## Computed Fermi velocity and density of states near the Fermi level for a set of crystals with the hcp structure

For 6 crystals with the hcp structure, the Fermi velocity and density of states near the Fermi level were calculated with PBE in FLEUR MaX-R8.1. The values are given below. The crystal structures had been relaxed beforehand with r2SCAN.

```
crystal  mean Fermi velocity (×10⁵ m/s)  DOS within 0.2 eV of the Fermi level (states/eV per atom)
Os                                 7.90                                                       0.60
Ru                                 6.42                                                       0.82
Zr                                 2.89                                                       1.02
Ta                                 4.97                                                       1.27
Al                                14.94                                                       0.40
Zn                                14.87                                                       0.19
```

Of all entries, the density of states near the Fermi level is highest for Ta, at 1.27 states/eV per atom, and lowest for Zn, at 0.19 states/eV per atom. A higher density of states near the Fermi level tends to go with a lower Fermi velocity, though not in every case. Ta and Zr run against this. Ta has the higher density of states near the Fermi level (1.27 states/eV per atom against 1.02 states/eV per atom), but its Fermi velocity, 4.97 ×10⁵ m/s, is higher than the 2.89 ×10⁵ m/s of Zr.